We report the maximum zone-centre phonon frequency without LO shift, formation energy, minimum optical phonon frequency and mean nearest-neighbour distance of 17 crystals of space group P2. All values were computed with MACE-MPA-0 in MACE.

```
crystal	max. phonon at Γ, no LO shift (cm⁻¹)	formation energy (eV/atom)	min. optical phonon at Γ (cm⁻¹)	mean nearest-neighbour distance (Å)
SiSnPbO6	970.57	-1.62	-102	1.794
HfSiGeS6	505.60	-0.52	-78	2.203
HfSiGeO6	996.95	-2.72	-74	1.703
GaSiGeO6	981.82	-1.95	-63	1.683
HfSiSnO6	957.16	-2.60	-62	1.769
LaTiTaNbO8	710.47	-3.09	-55	1.960
NbSiO4	1013.11	-2.60	-49	1.706
HfSiGeSe6	395.05	-0.36	-47	2.366
LaTa2AlO8	810.30	-3.15	33	1.954
Cu2AgPt	212.39	-0.01	48	2.686
Zn2TeSe	201.45	-0.43	50	2.571
LaScTa2O8	783.77	-3.36	76	1.990
Li6BiSbO8	643.74	-1.84	98	2.058
HfSiGePbO8	711.50	-2.17	107	1.900
HfTaMoSi6	373.73	-0.44	113	2.572
TaNbSi4	395.73	-0.52	123	2.590
ZrVMoSi6	395.40	-0.43	147	2.532
```

Among these crystals, the formation energy is highest for Cu2AgPt (-0.01 eV/atom). It is lowest for LaScTa2O8 (-3.36 eV/atom). In most cases, the crystals with a higher maximum zone-centre phonon frequency without LO shift have a lower formation energy. SiSnPbO6 and LaTiTaNbO8 run against this trend. SiSnPbO6 has the higher maximum zone-centre phonon frequency without LO shift (970.57 cm⁻¹ against 710.47 cm⁻¹). Yet its formation energy is higher (-1.62 eV/atom against -3.09 eV/atom). NbSiO4 and LaScTa2O8 form one more exception. The higher maximum zone-centre phonon frequency without LO shift belongs to NbSiO4 (1013.11 cm⁻¹, compared with 783.77 cm⁻¹ for LaScTa2O8). The formation energy of NbSiO4, at -2.60 eV/atom, is higher than the -3.36 eV/atom found for LaScTa2O8. A negative phonon frequency in this table corresponds to an imaginary mode. This result implies that the crystal is not stable in the given structure.